A computational survey of minimum direct gap and mean nearest-neighbour distance in crystals of space group P3m1

Using r2SCAN+rVV10 within the unnamed code, we calculated the minimum direct gap and mean nearest-neighbour distance of 11 crystals of space group P3m1. The results are collected in the table.

\begin{tabular}{lrr}
\hline
crystal & minimum direct gap (eV) & mean nearest-neighbour distance (Å) \\
\hline
Si3PbC4 & 1.270 & 1.911 \\
MgZn3O4 & 1.638 & 1.965 \\
Sc4InBN6 & 1.115 & 1.970 \\
LaY3O6 & 4.763 & 2.306 \\
Zn5CdS6 & 2.156 & 2.338 \\
WMo3SeS7 & 1.190 & 2.415 \\
AgGaS2 & 1.503 & 2.434 \\
WSeS & 0.946 & 2.460 \\
ScGe2SbS5 & 0.903 & 2.616 \\
ScGeSb3S7 & 0.793 & 2.639 \\
In8Te2Se3S3 & 0.725 & 2.651 \\
\hline
\end{tabular}

A larger minimum direct gap is, for the most part, accompanied by a smaller mean nearest-neighbour distance. One departure from the trend concerns LaY3O6 and Si3PbC4: the minimum direct gap of LaY3O6 is larger (4.763 eV versus 1.270 eV), yet its mean nearest-neighbour distance (2.306 Å) is larger than that of Si3PbC4 (1.911 Å). Among the crystals considered, In8Te2Se3S3 has the largest mean nearest-neighbour distance (2.651 Å), while Si3PbC4 has the smallest (1.911 Å).